Computed volume per atom and band gap of selected crystals of two elements

Calculations with PBEsol+SOC in VASP 6.6.1 supplied the volume per atom and band gap shown below for 9 crystals of two elements. The column of mean atomic mass is fixed by the formula of each crystal and is not a computed result.

```
crystal	structure	volume per atom (Å³)	band gap (eV)	mean atomic mass (u)
PtSb	NiAs type	20.555	0.000	158
PbSe	rock salt	28.154	0.218	143
LaTe	rock salt	32.611	0.000	133
InPd	CsCl type	17.118	0.000	111
TeSe	P4/mmm	26.478	0.000	103
MgTe	wurtzite	33.446	2.122	76
MgSe	wurtzite	26.147	2.422	52
Ca2C	antifluorite	19.945	0.151	31
MgS	wurtzite	22.521	3.306	28
```

The band gap decreases steadily along the series MgS 3.306 eV, MgSe 2.422 eV, MgTe 2.122 eV, in which one element is replaced by the next below it in its group. There is a general tendency for the mean atomic mass to be lower in crystals with a larger band gap. One exception is PbSe: its band gap of 0.218 eV is larger than the 0.000 eV of TeSe, but its mean atomic mass, 143 u, is higher than that of TeSe, 103 u. Averaged over the 3 crystals that contain magnesium, the band gap is 2.617 eV. The remaining crystals average 0.061 eV.